## Calculated values of maximum shift of a host atom and maximum atomic spin moment for point defects in crystals that contain boron

The following table holds the maximum shift of a host atom and maximum atomic spin moment of 15 point defects in crystals that contain boron. Each value was obtained from a PBEsol calculation in VASP 6.6.1.

```
crystal    crystal structure                                                                              defect  max. shift of a host atom (Å)  max. spin moment of an atom (μB)
Ni20Sn3B6              Fm-3m                                         Ni vacancy (14-fold site), cell of 28 atoms                           0.12                              0.00
AlGaB2P4                P3m1                                     B-on-P antisite (site 2 of 4), cell of 32 atoms                           0.24                              0.02
AlB3P4                 P-4m2                                           P vacancy (next to 2 B), cell of 31 atoms                           0.39                              0.07
Al3BAs2P2               P3m1                                 As vacancy (next to 1 Al and 3 B), cell of 31 atoms                           1.08                              0.16
B3Sb2P                  P3m1  Sb vacancy (site 1 of 2), +1% biaxial strain in the (0001) plane, cell of 53 atoms                           0.22                              0.19
BAsO4                    I-4                                                        As vacancy, cell of 29 atoms                           1.05                              0.19
GaBO3                   R-3c                                                        Ga vacancy, cell of 39 atoms                           0.14                              0.26
Al3GaB2N6                 Cm                                           B vacancy (site 2 of 2), cell of 35 atoms                           0.51                              0.31
Li3BN2              I4_1/amd                                                         B vacancy, cell of 23 atoms                           0.86                              0.31
AlBN2                  P-4m2                                                         B vacancy, cell of 63 atoms                           0.42                              0.35
BN               zinc blende                                                    F interstitial, cell of 55 atoms                           0.68                              0.50
FeNiB2                  C2/m                                                 Fe-on-Ni antisite, cell of 24 atoms                           0.06                              0.76
Co23B6                 Fm-3m                                    B-on-Co antisite (next to 3 B), cell of 29 atoms                           0.43                              1.93
CrBO3                   R-3c                                                    O interstitial, cell of 41 atoms                           0.74                              2.84
NdB6                   Pm-3m                                                        Nd vacancy, cell of 27 atoms                           0.01                              3.04
```

The maximum atomic spin moment ranges from 0.00 μB for the Ni vacancy in Ni20Sn3B6 to 3.04 μB for the Nd vacancy in NdB6. Sorting the crystals by maximum shift of a host atom leaves their maximum atomic spin moments without a recognizable pattern.